Table: surface energy and mean nearest-neighbour distance of films with (11-20) faces that contain nitrogen

We ran MACE-MPA-0 calculations in MACE 0.3.16 for 10 films with (11-20) faces that contain nitrogen. The table gives the resulting surface energy and mean nearest-neighbour distance for each of them.

| crystal | crystal structure | film | surface energy (J/m²) | mean nearest-neighbour distance (Å) |
|---|---|---|---|---|
| CaCN2(11-20) | R-3m | 3.7 Å | 0.629 | 1.501 |
| AlGa2P2N(11-20) | P3m1 | 5.5 Å | 0.655 | 2.120 |
| HfWN2(11-20) | P-6m2 | 5.9 Å | 1.188 | 2.080 |
| MgGeN2(11-20) | P3m1 | 6.4 Å | 1.296 | 1.866 |
| InN(11-20) | wurtzite | 5.3 Å | 1.375 | 2.125 |
| InAlN2(11-20) | R3m | 5.0 Å | 1.500 | 1.903 |
| MoN(11-20) | WC type | 8.5 Å | 2.063 | 2.095 |
| Nb3VN4(11-20) | P-6m2 | 7.3 Å | 2.097 | 2.082 |
| TiVCN(11-20) | R3m | 7.4 Å | 2.446 | 1.994 |
| ScTaN2(11-20) | P6_3/mmc | 7.6 Å | 2.478 | 2.118 |

In this table, the surface energy and the mean nearest-neighbour distance show no clear relation. The mean nearest-neighbour distance is largest for InN(11-20) (2.125 Å) and smallest for CaCN2(11-20) (1.501 Å).